# Point defects in crystals that contain vanadium: change in volume per atom, maximum atomic spin moment and distance to the site's neighbours

For 12 point defects in crystals that contain vanadium, the change in volume per atom, maximum atomic spin moment and distance to the site's neighbours were calculated at the r2SCAN level in the unnamed code. The results are tabulated below.

```json
[
  {"crystal": "LuVO4", "crystal structure": "I4_1/a", "defect": "Sn-doped, cell of 24 atoms", "change in volume (%)": 2.7, "max. spin moment of an atom (μB)": 0.145, "mean distance to neighbours (Å)": 1.95},
  {"crystal": "Na3VO4", "crystal structure": "I-42m", "defect": "Zr-doped, cell of 32 atoms", "change in volume (%)": 3.6, "max. spin moment of an atom (μB)": 0.195, "mean distance to neighbours (Å)": 1.96},
  {"crystal": "TaNb2VO10", "crystal structure": "Amm2", "defect": "25% Ti", "change in volume (%)": 0.7, "max. spin moment of an atom (μB)": 0.246, "mean distance to neighbours (Å)": 1.89},
  {"crystal": "YVO4", "crystal structure": "I4_1/a", "defect": "P-doped, cell of 24 atoms", "change in volume (%)": 5.8, "max. spin moment of an atom (μB)": 0.368, "mean distance to neighbours (Å)": 2.17},
  {"crystal": "TaNbV2O10", "crystal structure": "Pm", "defect": "10% N", "change in volume (%)": 0.4, "max. spin moment of an atom (μB)": 0.614, "mean distance to neighbours (Å)": 1.69},
  {"crystal": "MgVO3", "crystal structure": "Cmcm", "defect": "N-doped, cell of 40 atoms", "change in volume (%)": 0.0, "max. spin moment of an atom (μB)": 0.790, "mean distance to neighbours (Å)": 1.59},
  {"crystal": "VO2", "crystal structure": "P4_2/mnm", "defect": "Ag-doped, cell of 24 atoms", "change in volume (%)": 6.8, "max. spin moment of an atom (μB)": 1.215, "mean distance to neighbours (Å)": 2.21},
  {"crystal": "NbVO4", "crystal structure": "I4_1md", "defect": "16.7% W", "change in volume (%)": -0.2, "max. spin moment of an atom (μB)": 1.599, "mean distance to neighbours (Å)": 1.94},
  {"crystal": "Ta2VO6", "crystal structure": "P4_2/mnm", "defect": "S-doped, cell of 36 atoms", "change in volume (%)": 2.8, "max. spin moment of an atom (μB)": 2.263, "mean distance to neighbours (Å)": 2.31},
  {"crystal": "VCrO3", "crystal structure": "R3c", "defect": "Cd-doped, cell of 40 atoms", "change in volume (%)": 1.7, "max. spin moment of an atom (μB)": 2.350, "mean distance to neighbours (Å)": 2.24},
  {"crystal": "HfTi2VO8", "crystal structure": "Cmm2", "defect": "Cr-doped, cell of 24 atoms", "change in volume (%)": 0.9, "max. spin moment of an atom (μB)": 2.354, "mean distance to neighbours (Å)": 1.98},
  {"crystal": "Sr2VO4", "crystal structure": "I4/mmm", "defect": "Fe-doped, cell of 35 atoms", "change in volume (%)": 0.8, "max. spin moment of an atom (μB)": 3.828, "mean distance to neighbours (Å)": 2.00}
]
```

A larger distance to the site's neighbours mostly went together with a larger change in volume per atom. Against the tendency, Cd-doped VCrO3 shows a larger distance to the site's neighbours than Zr-doped Na3VO4 (2.24 Å vs. 1.96 Å), while its change in volume per atom is smaller (1.7 % vs. 3.6 %).